The following table gives the median optical transition energies of 8 crystals that contain magnesium. The values are results of HSE06+BSE calculations carried out in VASP. Geometries were taken from a prior relaxation with HSE06. The column of mean atomic mass derives from the formula alone, not from the calculations. Whether all of these crystals can actually be made is not established by calculations of this kind, and some exist only as theoretical structures.

```
crystal      structure  mean atomic mass (u)  median optical transition energy (eV)
MgO          rock salt                 20.15                                 10.404
Mg4SeO3          Pm-3m                 28.02                                  7.607
Mg2C3             Pnnm                 16.93                                  6.134
MgSe       zinc blende                 51.64                                  5.288
Mg2ZnAs2          P3m1                 52.77                                  3.501
MgPb2SeS2       I4/mmm                 96.97                                  3.470
MgSn2SeS2       I4/mmm                 67.47                                  2.922
MgGe2SeS2       I4/mmm                 52.11                                  2.146
```

MgO shows the highest median optical transition energy in the table (10.404 eV), MgGe2SeS2 the lowest (2.146 eV). On the whole, the mean atomic mass is lower where the median optical transition energy is higher.

An exception is MgPb2SeS2: its median optical transition energy is higher than that of MgGe2SeS2 (3.470 eV against 2.146 eV), yet its mean atomic mass is higher (96.97 u against 52.11 u). Replacing one element by the next member down its group raises the median optical transition energy each time (MgGe2SeS2 2.146 eV, MgSn2SeS2 2.922 eV, MgPb2SeS2 3.470 eV). Mg2ZnAs2 and MgPb2SeS2 are close in median optical transition energy, at 3.501 eV and 3.470 eV, yet distinctly apart in mean atomic mass, at 52.77 u and 96.97 u.